A comparison of change in volume per atom and gap between filled and empty levels among point defects in crystals that contain zinc

This section collects the change in volume per atom and gap between filled and empty levels of 13 point defects in crystals that contain zinc. Every value was obtained from HSE06 calculations carried out in the unnamed plane-wave code.

```
crystal       crystal structure                      defect  change in volume (%)  gap between filled and empty levels (eV)
Cu2ZnSnSe4                  I-4  Mg-doped, cell of 40 atoms                  -0.8                                       0.0
ZnCu2GeS4                Pmn2_1  Ga-doped, cell of 32 atoms                   0.0                                       0.0
Zn2Sn2Sb3As                  C2  In-doped, cell of 32 atoms                  -0.2                                       0.0
ZnSnO3                      R-3                    7.14% Ta                   0.7                                       0.0
Mg2Zn2Hg3Te7                 Cm                    4.76% Sb                  -0.2                                       0.0
Cu2ZnSnS4                   I-4  As-doped, cell of 32 atoms                   3.3                                       0.9
ZnSnP2                    I-42d                       5% Br                   1.9                                       1.0
InGaZnO4                    R3m  Sn-doped, cell of 28 atoms                   3.9                                       1.1
ZnSe                   wurtzite  Pb-doped, cell of 36 atoms                   3.2                                       1.6
ZnO                 zinc blende                    12.5% Pb                   8.2                                       1.7
Y2ZnNiO6                    R-3  Cd-doped, cell of 40 atoms                   3.6                                       2.4
ZnAlNO                   Pca2_1  As-doped, cell of 32 atoms                   5.2                                       2.6
ZnAg2I4                  Pmn2_1  Cd-doped, cell of 28 atoms                   1.4                                       3.2
```

Sorting the crystals by change in volume per atom reveals a general tendency for the gap between filled and empty levels to be larger where the change in volume per atom is larger. A counterexample is provided by Sn-doped InGaZnO4, whose change in volume per atom of 3.9 % is larger than the 1.4 % of Cd-doped ZnAg2I4, while its gap between filled and empty levels of 1.1 eV is smaller than that of Cd-doped ZnAg2I4, which is 3.2 eV. Separating the table into the 5 crystals that contain tin and the rest gives mean values of the gap between filled and empty levels of 0.4 eV and 1.6 eV respectively.